**Comparing elastic constant C11, transverse speed of sound and bulk modulus across crystals that contain bismuth**

For 15 crystals that contain bismuth, the elastic constant C11, transverse speed of sound and bulk modulus were calculated with PBEsol. The calculations were done in VASP. The table shows the results. The mean atomic mass is not a calculated result. It follows directly from the chemical formula.

| crystal | structure | C11 (GPa) | transverse speed of sound (km/s) | bulk modulus (GPa) | mean atomic mass (u) |
|---|---|---|---|---|---|
| CaAlBiO | P6_3mc | 100.9 | 2.324 | 50.91 | 73.0 |
| NaBiSe2 | R-3m | 78.2 | 1.902 | 37.73 | 97.5 |
| CsBi | P4/mmm | 57.8 | 1.635 | 25.02 | 170.9 |
| BaMg2Bi2 | P-3m1 | 66.6 | 1.932 | 35.38 | 120.8 |
| RbBiS2 | R-3m | 76.3 | 2.112 | 41.73 | 89.6 |
| La2Bi | I4/mmm | 81.9 | 1.911 | 53.06 | 162.3 |
| Al2InBi3 | P3m1 | 67.6 | 1.690 | 40.33 | 132.6 |
| Li3Bi | Fm-3m | 41.9 | 2.121 | 30.05 | 57.4 |
| Li6BiSb | R-3m | 82.7 | 2.425 | 32.07 | 46.5 |
| PdBi | NiAs type | 129.8 | 1.484 | 105.73 | 157.7 |
| BiPO4 | I4_1/a | 221.6 | 2.150 | 149.91 | 50.7 |
| Bi4Te3 | R-3m | 75.7 | 1.632 | 40.89 | 174.1 |
| ScAlGaBiO6 | R3 | 314.7 | 3.378 | 160.67 | 44.7 |
| GdNiBi | half-Heusler | 183.3 | 2.213 | 88.17 | 141.6 |
| TlBiTe2 | R-3m | 68.8 | 1.596 | 34.98 | 167.1 |

The columns for transverse speed of sound and mean atomic mass show a trend. The mean atomic mass mostly decreases as the transverse speed of sound increases. The trend does not hold for CsBi and PdBi. CsBi has a transverse speed of sound of 1.635 km/s, while PdBi has 1.484 km/s. However, CsBi has a mean atomic mass of 170.9 u, which is higher than the 157.7 u of PdBi. Compare NaBiSe2 and La2Bi. Their transverse speed of sound is almost the same, 1.902 km/s and 1.911 km/s. Their mean atomic mass is not, with 97.5 u for NaBiSe2 and 162.3 u for La2Bi.